## Ionisation energy, electron affinity and band gap of films that contain indium

The table below lists the ionisation energy, electron affinity and band gap of 11 films that contain indium, calculated with r2SCAN in the unnamed plane-wave code. Each crystal structure was first relaxed with PBEsol, and the calculations were then performed on the relaxed structures.

| crystal | crystal structure | film | ionisation energy (eV) | electron affinity (eV) | band gap (eV) |
|---|---|---|---|---|---|
| GaInAs2(11-20) | R3m | 6.2 Å | 5.16 | 4.63 | 0.532 |
| In5As3N2(11-20) | R3m | 4.0 Å | 5.46 | 3.76 | 1.703 |
| GaInSbAs(11-20) | P3m1 | 10.7 Å | 5.01 | 3.87 | 1.140 |
| InCuSe2(11-20) | R3m | 4.1 Å | 5.41 | 3.88 | 1.532 |
| In2CuAgS4(100) | I-4 | 11.2 Å | 5.25 | 4.02 | 1.229 |
| Ga5InP6(010) | Cm | 11.7 Å | 5.58 | 4.28 | 1.297 |
| ScInO3(11-20) | R3c | 5.4 Å | 6.17 | 3.50 | 2.661 |
| AlIn2SbP2(010) | Imm2 | 10.6 Å | 4.83 | 4.21 | 0.619 |
| AlInAs2(11-20) | R3m | 10.4 Å | 5.36 | 4.23 | 1.128 |
| In4Te3O3(010) | Cm | 4.2 Å | 5.86 | 4.02 | 1.841 |
| AlIn4Sb2P3(11-20) | R3m | 6.4 Å | 5.22 | 4.59 | 0.625 |

The highest ionisation energy here is that of ScInO3(11-20), 6.17 eV, and the lowest is found for AlIn2SbP2(010), 4.83 eV. If the crystals are compared in pairs, the one with the larger band gap usually also has the higher ionisation energy. GaInSbAs(11-20) and AlIn4Sb2P3(11-20) go against this tendency. The band gap is larger for GaInSbAs(11-20) (1.140 eV) than for AlIn4Sb2P3(11-20) (0.625 eV), whereas the ionisation energy of GaInSbAs(11-20), 5.01 eV, is lower than that of AlIn4Sb2P3(11-20), 5.22 eV. For the 3 crystals that contain antimony, the mean ionisation energy comes to 5.02 eV. For all other crystals it is 5.53 eV.